### Data on elastic constant C12 and mean nearest-neighbour distance for crystals of two elements

For 11 crystals of two elements, the table reports elastic constant C12 and mean nearest-neighbour distance. All entries come from WC calculations run in Quantum ESPRESSO 7.5.

```
crystal,C12 (GPa),mean nearest-neighbour distance (Å)
PbSe (rock salt),12.0,3.0509
MgSc (CsCl type),43.8,3.0937
Ag2Se (Pn-3m),44.3,2.4238
HgSe (zinc blende),46.6,2.6622
HgS (zinc blende),54.6,2.5526
ZnSe (zinc blende),54.8,2.4391
Al2Co (antifluorite),86.2,2.4276
ZrZn3 (Cu3Au type),92.9,2.8288
Al3Rh (Cu3Au type),111.3,2.7194
TiPd3 (Cu3Au type),159.3,2.7417
IrSi2 (fluorite),181.7,2.4639
```

Values of elastic constant C12 range from 12.0 GPa for PbSe up to 181.7 GPa for IrSi2. Here, mean nearest-neighbour distance and elastic constant C12 show no consistent connection. Splitting the table, the 4 crystals that contain selenium average 39.4 GPa in elastic constant C12, while the others average 104.3 GPa.